# Crystals that contain silver, with calculated density of states near the Fermi level and Fermi velocity

Calculations with PBEsol in CP2K 2026.2 gave the density of states near the Fermi level and Fermi velocity of 9 crystals that contain silver, which are collected in the table. The crystal structures had been relaxed beforehand with a different method, r2SCAN. Unlike the other columns, the mean atomic mass was not calculated but derived from the formula.

<table>
<tr><th>crystal</th><th>mean atomic mass (u)</th><th>DOS within 0.2 eV of the Fermi level (states/eV per atom)</th><th>mean Fermi velocity (×10⁵ m/s)</th></tr>
<tr><td>AgPtW2 (Pmm2)</td><td>167.66</td><td>0.512</td><td>4.2</td></tr>
<tr><td>Ni2AgSn (Heusler)</td><td>85.99</td><td>0.582</td><td>6.0</td></tr>
<tr><td>AgPtBi2 (P-3m1)</td><td>180.23</td><td>0.356</td><td>7.6</td></tr>
<tr><td>Ag3Pd (P-6m2)</td><td>107.51</td><td>0.364</td><td>8.7</td></tr>
<tr><td>Ag3Pd (I4/mmm)</td><td>107.51</td><td>0.301</td><td>9.6</td></tr>
<tr><td>LiAg3 (I4/mmm)</td><td>82.64</td><td>0.291</td><td>10.8</td></tr>
<tr><td>Cu2Ag (P-3m1)</td><td>78.32</td><td>0.295</td><td>11.0</td></tr>
<tr><td>Zn2CuAg (P4/mmm)</td><td>75.54</td><td>0.242</td><td>12.2</td></tr>
<tr><td>AgAu2 (CdI2 type)</td><td>167.27</td><td>0.279</td><td>12.6</td></tr>
</table>

The highest Fermi velocity in the table is that of AgAu2, at 12.6 ×10⁵ m/s, and the lowest is that of AgPtW2, at 4.2 ×10⁵ m/s. In general, the density of states near the Fermi level is lower where the Fermi velocity is higher. Ni2AgSn and AgPtW2 do not follow the tendency. The Fermi velocity is 6.0 ×10⁵ m/s for Ni2AgSn and 4.2 ×10⁵ m/s for AgPtW2, so higher for Ni2AgSn, while the density of states near the Fermi level of Ni2AgSn (0.582 states/eV per atom) is higher than that of AgPtW2 (0.512 states/eV per atom).